Distance to the site's neighbours and change in volume per atom for a set of titanium-doped crystals

Listed here are the distance to the site's neighbours and change in volume per atom of 16 titanium-doped crystals, as obtained from PBE calculations run in VASP 6.6.1.

| crystal | crystal structure | defect | mean distance to neighbours (Å) | change in volume (%) |
|---|---|---|---|---|
| ZrHfMo4 | F-43m | Ti-doped, cell of 24 atoms | 3.16 | -0.724 |
| KNbH3 | R-3m | Ti-doped, −1% biaxial strain in the (111) plane, cell of 35 atoms | 1.98 | -0.099 |
| Sc4InN5 | I4/m | Ti-doped, cell of 30 atoms | 2.18 | -1.262 |
| GaInSb2 | P3m1 | Ti-doped, cell of 36 atoms | 2.71 | -0.691 |
| ScTaMo4 | F-43m | Ti-doped, cell of 24 atoms | 3.15 | 0.021 |
| LiNbO2 | P6_3/mmc | Ti-doped, +1% biaxial strain in the (0001) plane, cell of 32 atoms | 2.12 | -0.624 |
| AlGa2InO6 | R3 | Ti-doped, cell of 40 atoms | 2.04 | 1.019 |
| Y3Sc2AlN6 | P3m1 | Ti-doped, cell of 36 atoms | 2.21 | -1.362 |
| TaNbO5 | Cm | Ti-doped, cell of 28 atoms | 2.01 | -0.791 |
| AlGaIn2O6 | P-6m2 | Ti-doped, cell of 30 atoms | 2.08 | -1.547 |
| Ta2O5 | Cmmm | Ti-doped, cell of 28 atoms | 2.00 | -0.462 |
| Al4BAs5 | R3m | Ti-doped, cell of 30 atoms | 2.49 | 0.673 |
| Ta3NbAs3P | C2 | Ti-doped, cell of 32 atoms | 2.59 | -0.128 |
| GaInSbAs | P3m1 | Ti-doped, cell of 32 atoms | 2.64 | -0.958 |
| Cs2SnI6 | Fm-3m | Ti-doped, cell of 36 atoms | 2.78 | -1.364 |
| TaSbO5 | Pm | Ti-doped, cell of 28 atoms | 2.00 | -0.436 |

We see no clear connection between the change in volume per atom and the distance to the site's neighbours of these crystals. The change in volume per atom ranges from -1.547 % for Ti-doped AlGaIn2O6 to 1.019 % for Ti-doped AlGa2InO6. Compare Ti-doped Y3Sc2AlN6 and Ti-doped Cs2SnI6. Their change in volume per atom is close (-1.362 % against -1.364 %), their distance to the site's neighbours is not (2.21 Å against 2.78 Å).